**Young's modulus, volume per atom and bulk modulus for a set of crystals of space group Pmn2_1**

For 15 crystals of space group Pmn2_1, the Young's modulus, volume per atom and bulk modulus were calculated with MACE-MPA-0 using MACE, and the results are collected in the following table.

| crystal | Young's modulus (GPa) | volume per atom (Å³) | bulk modulus (GPa) |
|---|---|---|---|
| NiCu2Sn | 118 | 13.822 | 125.92 |
| GaInSb2 | 55 | 32.803 | 44.35 |
| ZrTiSi2 | 233 | 16.206 | 146.64 |
| CoAuSi2 | 123 | 14.066 | 157.24 |
| HfIr2MoSi2 | 246 | 14.935 | 239.71 |
| Li2ZnSnS4 | 50 | 21.905 | 39.63 |
| CoAgSn2 | 52 | 20.062 | 65.78 |
| FeTeSe | 161 | 18.660 | 79.57 |
| Co2W2BAs | 298 | 11.694 | 306.56 |
| LaLu2AlO6 | 132 | 13.326 | 123.02 |
| Fe3NiAsP | 131 | 11.765 | 141.24 |
| Pd2SiGe | 130 | 15.523 | 124.40 |
| ZnBeO2 | 193 | 9.394 | 156.24 |
| Ti2NiIrSi2 | 212 | 14.054 | 179.10 |
| Ti2CoNiSi2 | 216 | 13.182 | 175.49 |

With 32.803 Å³, GaInSb2 shows the largest volume per atom of the set, whereas ZnBeO2, at 9.394 Å³, shows the smallest volume per atom. On the whole, a larger volume per atom goes with a lower bulk modulus in this table.

An exception to the tendency is found in HfIr2MoSi2 and Fe3NiAsP, where the volume per atom is larger for HfIr2MoSi2 (14.935 Å³ versus 11.765 Å³) while the bulk modulus of HfIr2MoSi2 is higher (239.71 GPa versus 141.24 GPa). Likewise, ZrTiSi2 has a larger volume per atom than LaLu2AlO6 (16.206 Å³ versus 13.326 Å³), while its bulk modulus is higher, with 146.64 GPa for ZrTiSi2 against 123.02 GPa for LaLu2AlO6.